We calculated volumes per atom for 15 crystals that contain tantalum. The method was PET-OMAD-S and the program was UPET. The results are collected in the table below. Keep in mind that the mean atomic mass is fixed by the formula. It is not an outcome of the calculations.

| crystal | mean atomic mass (u) | volume per atom (Å³) |
|---|---|---|
| TaAl4 (C2/m) | 57.78 | 16.54 |
| TaNbSb2 (Imm2) | 129.34 | 20.72 |
| TaVSi2 (Pmmm) | 72.02 | 14.07 |
| TaNbN (Cm) | 95.95 | 13.15 |
| TiTaN2 (P4/mmm) | 64.21 | 9.93 |
| ZrTaMoSi6 (P2) | 59.63 | 14.51 |
| TaSi2 (P6/mmm) | 79.04 | 14.48 |
| Ta3Sn (P6_3/mmc) | 165.39 | 18.38 |
| TaNbW2Si8 (Cmmm) | 72.18 | 13.87 |
| TaCo2 (P6_3/mmc) | 99.61 | 12.18 |
| TaNbW2As8 (Cm) | 103.41 | 17.23 |
| HfTa5C6 (P-3m1) | 96.28 | 11.12 |
| Ta4Ru2C3N3 (P-62m) | 83.67 | 10.47 |
| TaSiC2 (I-42d) | 58.26 | 12.12 |
| Ti3TaSi4 (Pmmm) | 54.61 | 14.56 |

We find no clear trend connecting mean atomic mass and volume per atom for these crystals. For the volume per atom, the two ends of the range are TaNbSb2 and TiTaN2. TaNbSb2 sits at the top with 20.72 Å³, and TiTaN2 sits at the bottom with 9.93 Å³.